### Sulfur vacancies: gap between filled and empty levels and outward shift of the neighbours

Listed below are the gap between filled and empty levels and outward shift of the neighbours of 17 sulfur vacancies, as calculated with r2SCAN+D3(BJ) in the unnamed code.

```
crystal      crystal structure                                                      defect  gap between filled and empty levels (eV)  mean outward shift of neighbours (Å)
HfSn3S8                     Cm                   S vacancy (site 8 of 8), cell of 23 atoms                                      0.00                                 0.026
Mo4Te3Se4S                P3m1                                 S vacancy, cell of 47 atoms                                      0.00                                −0.005
WMoSe2S2                  P3m1                   S vacancy (site 1 of 4), cell of 35 atoms                                      0.08                                 0.010
Ti2Sn3Se2S8               P3m1                   S vacancy (site 2 of 8), cell of 44 atoms                                      0.19                                 0.023
WMo3S8                    Imm2                   S vacancy (site 3 of 4), cell of 23 atoms                                      0.34                                −0.031
W2Mo2Se3S5                P3m1                   S vacancy (site 4 of 5), cell of 35 atoms                                      0.39                                −0.047
Al4TeSeS2                 P3m1                   S vacancy (site 2 of 2), cell of 71 atoms                                      0.52                                −0.163
GaInSeS                  P-6m2                                 S vacancy, cell of 31 atoms                                      0.57                                −0.231
Ga3InS4                   P3m1                   S vacancy (site 2 of 4), cell of 31 atoms                                      0.61                                −0.129
GaIn3Se3S                 P3m1                                 S vacancy, cell of 31 atoms                                      0.62                                −0.226
AlGa7Se5S3                P3m1                   S vacancy (site 2 of 3), cell of 47 atoms                                      0.63                                −0.250
Al3Ga5Se4S4               P3m1                   S vacancy (site 2 of 4), cell of 47 atoms                                      0.87                                −0.255
NbReMoS6                     –  S vacancy (next to 2 Mo and 1 Nb), sheet, cell of 26 atoms                                      1.01                                −0.018
WMo2S6                       –                          S vacancy, sheet, cell of 35 atoms                                      1.19                                −0.015
Mo2SBr2                   Cmcm                   S vacancy (4-fold site), cell of 29 atoms                                      1.33                                −0.045
Zn2Cd2SeS3                 R3m                  S vacancy (next to 4 Cd), cell of 31 atoms                                      1.48                                −0.401
Zn2SeS                    P3m1                                 S vacancy, cell of 35 atoms                                      1.90                                −0.262
```

Crystals with a larger outward shift of the neighbours mostly have a smaller gap between filled and empty levels, though not every pair follows this. Not every pair follows this. The S vacancy in WMo2S6 has a larger outward shift of the neighbours than the S vacancy in Al4TeSeS2, −0.015 Å against −0.163 Å, yet its gap between filled and empty levels is larger: 1.19 eV against 0.52 eV.